# Calculated outward shift of the neighbours and maximum shift of a host atom for point defects in crystals that contain oxygen

The table below covers 9 point defects in crystals that contain oxygen and gives the outward shift of the neighbours and maximum shift of a host atom of each. PET-OMat-S calculations in UPET supply every value.

| crystal | crystal structure | defect | mean outward shift of neighbours (Å) | max. shift of a host atom (Å) |
|---|---|---|---|---|
| Fe3PO7 | R3m | P-on-Fe antisite, cell of 33 atoms | -0.32 | 0.8 |
| WO3 | P6/mmm | W vacancy, cell of 23 atoms | -0.19 | 0.7 |
| SiO2 | P6_322 | O vacancy (site 1 of 2), cell of 35 atoms | -0.31 | 0.6 |
| HfWO5 | Pmma | W-on-Hf antisite, cell of 28 atoms | -0.11 | 0.2 |
| LaYTa2O8 | P2 | O vacancy (site 4 of 4), cell of 23 atoms | -0.05 | 0.2 |
| TaAlO4 | I4_1md | Ta-on-Al antisite, cell of 36 atoms | 0.07 | 0.1 |
| IrO2 | rutile | Ir vacancy, cell of 23 atoms | 0.10 | 0.1 |
| MgCr2O4 | spinel | Mg vacancy, cell of 27 atoms | 0.11 | 0.1 |
| ZrHfO4 | P-4m2 | Hf-on-Zr antisite, cell of 24 atoms | -0.02 | 0.0 |

At 0.11 Å, the outward shift of the neighbours of the Mg vacancy in MgCr2O4 is the largest in the table. The P-on-Fe antisite in Fe3PO7 sits at the other end with -0.32 Å. As a rule, though not without exceptions, the maximum shift of a host atom is smaller where the outward shift of the neighbours is larger. Compare the Ir vacancy in IrO2 with the Hf-on-Zr antisite in ZrHfO4: the Ir vacancy in IrO2 has a larger outward shift of the neighbours (0.10 Å against -0.02 Å), and still its maximum shift of a host atom is larger (0.1 Å against 0.0 Å).